For each of 15 crystals of three elements, the table gives the net spin moment per atom and density as calculated with PBE in VASP.

| crystal | net moment per atom (μB) | density (g/cm³) |
|---|---|---|
| Mn2AuPd (Pmmm) | 0.00 | 11.3 |
| CaMnO3 (I4/mcm) | 0.00 | 4.5 |
| HfVO4 (Pmc2_1) | 0.17 | 4.5 |
| Ti4CuPd (P4/mmm) | 0.27 | 5.4 |
| MgCu2O3 (Cmc2_1) | 0.28 | 4.6 |
| FeCoB2 (I-4m2) | 0.41 | 7.1 |
| MgV2O4 (Imma) | 0.57 | 4.2 |
| AlFeF5 (Immm) | 0.57 | 3.4 |
| FePdSn2 (P6/mmm) | 0.57 | 8.4 |
| KCrS2 (R-3m) | 0.75 | 3.1 |
| TiAlCo6 (P4/mmm) | 0.79 | 7.7 |
| Co4CuRu (C2/m) | 1.02 | 9.6 |
| BaMn2O3 (Cmmm) | 1.24 | 5.1 |
| Fe2CoPd (P2/m) | 1.87 | 9.1 |
| TbNiSb (half-Heusler) | 2.00 | 8.7 |

The density is highest for Mn2AuPd (11.3 g/cm³) and lowest for KCrS2 (3.1 g/cm³). The density does not follow the net spin moment per atom in any clear way here.